# Electron affinity, band gap and ionisation energy across a set of films with (11-20) faces that contain oxygen

Using VASP 6.6.1 with HSE06, I calculated the electron affinity, band gap and ionisation energy of 18 films with (11-20) faces that contain oxygen, as listed below. All structures had been relaxed with PBEsol first, and the calculations here were done on those.

| crystal | crystal structure | film | electron affinity (eV) | band gap (eV) | ionisation energy (eV) |
|---|---|---|---|---|---|
| Gd2O3(11-20) | – | 7 Å, Gd at the surface | 1.3 | 3.655 | 5.0 |
| AlCuO2(11-20) | P6_3/mmc | 7.1 Å | 2.6 | 2.953 | 5.5 |
| LiTaO3(11-20) | R3c | 10.3 Å | 2.9 | 4.977 | 7.9 |
| Mg2ZnCdO4(11-20) | P3m1 | 6.6 Å | 3.5 | 3.204 | 6.7 |
| ScInSO(11-20) | – | 7 Å, O at the surface | 2.9 | 1.892 | 4.8 |
| YSc2Cu3O6(11-20) | – | 10 Å, Y at the surface | 1.1 | 2.772 | 3.9 |
| BaNiO3(11-20) | P6_3mc | 11.2 Å | 3.7 | 2.674 | 6.4 |
| AlGaCu2O4(11-20) | P-3m1 | 7.3 Å | 3.2 | 2.373 | 5.5 |
| MgSnO3(11-20) | R-3 | 5.3 Å | 4.4 | 3.574 | 8.0 |
| WO3(11-20) | P6/mmm | 12.3 Å | 6.4 | 1.660 | 8.1 |
| ScZnAlO4(11-20) | R3m | 8.0 Å | 2.2 | 4.765 | 7.0 |
| KScO2(11-20) | R-3m | 8.0 Å | 1.1 | 3.520 | 4.6 |
| Mg2Zn2Se3O(11-20) | – | 8 Å, O at the surface | 3.3 | 2.739 | 6.0 |
| Sc2AlCu3O6(11-20) | – | 10 Å, Al at the surface | 2.4 | 3.610 | 6.0 |
| AlGaO3(11-20) | R3c | 9.8 Å | 4.3 | 3.937 | 8.2 |
| SrMg4PbC2O2(11-20) | – | 8 Å, Pb at the surface | 3.1 | 1.123 | 4.3 |
| LaGdO3(11-20) | – | 7 Å, La at the surface | 1.0 | 3.558 | 4.5 |
| GdGaO3(11-20) | – | 7 Å, Ga at the surface | 4.3 | 3.149 | 7.5 |

WO3(11-20) had the largest electron affinity in the table (6.4 eV), and LaGdO3(11-20) had the smallest electron affinity (1.0 eV). There was a general tendency for a larger electron affinity to go with a higher ionisation energy. This did not hold for AlGaCu2O4(11-20) compared with ScZnAlO4(11-20). With a larger electron affinity of 3.2 eV against 2.2 eV, AlGaCu2O4(11-20) still had a lower ionisation energy, 5.5 eV against 7.0 eV. I found a further exception in BaNiO3(11-20) compared with LiTaO3(11-20). The electron affinity of BaNiO3(11-20) was larger (3.7 eV vs. 2.9 eV), but the ionisation energy of BaNiO3(11-20) was lower (6.4 eV vs. 7.9 eV). I split the table into the 5 crystals that contain scandium and the remainder. The mean electron affinity was 1.9 eV for the first group and 3.4 eV for the second.